Crystals of space group R3c: minimum optical phonon frequency and lattice parameter c

For each of 8 crystals of space group R3c, the table shows the minimum optical phonon frequency and lattice parameter c. These are calculated values (SevenNet-0+D3(BJ), SevenNet).

| crystal | min. optical phonon at Γ (cm⁻¹) | c (Å) |
|---|---|---|
| ScAlO3 | 233.8 | 13.224 |
| AlGaO3 | 177.5 | 13.257 |
| LiNbO3 | 135.4 | 13.999 |
| NaVS3 | 75.2 | 16.420 |
| NaNbS3 | 70.9 | 17.283 |
| LiNbS3 | 65.7 | 17.340 |
| NaTaS3 | 62.4 | 16.998 |
| NaSbS3 | 62.2 | 16.672 |

The range of minimum optical phonon frequency runs from 62.2 cm⁻¹ for NaSbS3 up to 233.8 cm⁻¹ for ScAlO3. Where the minimum optical phonon frequency is higher, the lattice parameter c is usually smaller. NaNbS3 and NaSbS3 are an exception. NaNbS3 has a higher minimum optical phonon frequency than NaSbS3 (70.9 cm⁻¹ and 62.2 cm⁻¹), but a larger lattice parameter c (17.283 Å and 16.672 Å).